## Density and band gap of crystals that contain strontium

We list 7 crystals that contain strontium in the table below. Each row shows the density and band gap of one crystal. These values were computed with r2SCAN+D4 in VASP.

| crystal | structure | density (g/cm³) | band gap (eV) |
|---|---|---|---|
| SrZnSi | P6_3/mmc | 4.241 | 0.0 |
| SrMg | CsCl type | 2.537 | 0.0 |
| SrH2 | fluorite | 3.000 | 1.2 |
| Sr2MgTeO6 | P4/mmm | 5.486 | 0.0 |
| SrF2 | fluorite | 4.308 | 7.6 |
| SrHF | half-Heusler | 3.661 | 4.9 |
| SrMg2As2 | P-3m1 | 3.835 | 1.7 |

Sorting these crystals by density gives no clear pattern in the band gap. The density ranges from 2.537 g/cm³ for SrMg to 5.486 g/cm³ for Sr2MgTeO6. Compare SrZnSi with SrF2. Their density is close, at 4.241 g/cm³ and 4.308 g/cm³. Their band gap is clearly different, at 0.0 eV and 7.6 eV.